# Results for crystals of space group Pm: band gap and maximum zone-centre phonon frequency without LO shift

For 12 crystals of space group Pm, the band gap and maximum zone-centre phonon frequency without LO shift were calculated with PBE using the unnamed plane-wave code, and the results are given below.

```
crystal,band gap (eV),"max. phonon at Γ, no LO shift (cm⁻¹)"
KNaH2S2,2.9,2570
ScAlGa2N4,2.6,678
ScGa2InN4,1.5,628
Ge5SnN8,1.3,894
Mg3Zn4CdO8,1.2,577
Al4SbAsP2,0.7,407
CdHg5S6,0.0,267
Si5GeP8,0.0,528
Zr2TiNiSi4,0.0,418
TaNb3N4,0.0,604
Ni3PtGe4,0.0,267
InCuAgSn,0.0,177
```

The highest maximum zone-centre phonon frequency without LO shift in the table belongs to KNaH2S2 (2570 cm⁻¹), the lowest to InCuAgSn (177 cm⁻¹). Crystals with a higher maximum zone-centre phonon frequency without LO shift mostly have a larger band gap as well, though not without exception. The tendency does not hold for TaNb3N4 and Al4SbAsP2. With 604 cm⁻¹ against 407 cm⁻¹, TaNb3N4 leads in maximum zone-centre phonon frequency without LO shift, while its band gap of 0.0 eV is smaller than the 0.7 eV of Al4SbAsP2.

Measured band gaps are usually larger than those obtained with PBE.